### Crystals of four elements: calculated elastic constant C11 and elastic constant C13

The elastic constant C11 and elastic constant C13 of 12 crystals of four elements have been calculated with MACE-MPA-0, using MACE. The results are collected in the following table. It is not shown by calculations of this kind whether all of these crystals can be made, and some of them exist only on paper.

```
crystal              C11 (GPa)  C13 (GPa)
ZrTiCN (P4/mmm)            491      108.3
Fe2Co4SiPb (R-3m)          318      121.4
InCuGe2O6 (R3)             286       71.9
Ta3Nb3C2S4 (P-3m1)         274      130.0
YScAl2O6 (P-3m1)           253      138.4
Ba2TaAsO6 (P4/mmm)         237       76.7
AlInCO (P3m1)              195       87.5
SmNiPtSi2 (I4mm)           184       95.9
Li2FeIrO4 (R-3m)           143       57.9
Zn3Tl2TeN2 (P6/mmm)         85       12.8
YAuTeO (P3m1)               74       29.1
Mg3Cd2Se2S3 (R3m)           73       31.6
```

The highest elastic constant C13 in the table is found for YScAl2O6 (138.4 GPa), the lowest for Zn3Tl2TeN2 (12.8 GPa). Where the elastic constant C13 is higher, the elastic constant C11 is mostly higher too. Against the trend, a higher elastic constant C13 is found for YScAl2O6 than for ZrTiCN (138.4 GPa and 108.3 GPa), whereas the elastic constant C11 of YScAl2O6 is lower: 253 GPa, compared with 491 GPa. A deviation of the same kind is observed for SmNiPtSi2 relative to InCuGe2O6. The elastic constant C13 of SmNiPtSi2 is higher, at 95.9 GPa against 71.9 GPa, but a lower elastic constant C11 is obtained for it (184 GPa against 286 GPa). For the 3 entries that contain carbon, the mean elastic constant C13 comes to 108.6 GPa. The other entries give a mean of 70.6 GPa.